With PBE in VASP, the net spin moments per atom were calculated for 16 crystals of four elements, and the table collects the results. Unlike the other columns, the mean atomic mass is fixed by the formula alone.

```
crystal	structure	mean atomic mass (u)	net moment per atom (μB)
Mn3Al2Co6Sb	P-3m1	58	1.17
AlFe2Ru4B2	P4/mmm	63	0.00
K2MnAuCl6	P-3m1	54	0.40
Ti9Co4NiGe8	Immm	59	0.00
BaFe3Ni6P5	P6_3/mmc	54	0.02
Zn3Ni2Rh7C3	Pmma	71	0.10
ZrFe2PbO6	R3	51	0.00
Mg4Co3PdRh6	P6_3/mmc	71	0.66
TaIr2RuO8	Cmm2	66	0.07
LiTiPbH6	F-43m	30	0.06
Ca2VMnO6	P4/mmm	28	0.28
Co2NiAs2P	Cmc2_1	60	0.00
ZnNiIN	R3m	66	0.42
Mn2CuIr5Si2	Pbam	119	0.00
TiNb2VO8	C2/m	34	0.22
Cr2PtBC	Cmcm	64	0.07
```

The values of mean atomic mass and net spin moment per atom in the table appear unrelated. Averaged over the 4 crystals that contain manganese, the net spin moment per atom is 0.46 μB, against 0.14 μB for the rest.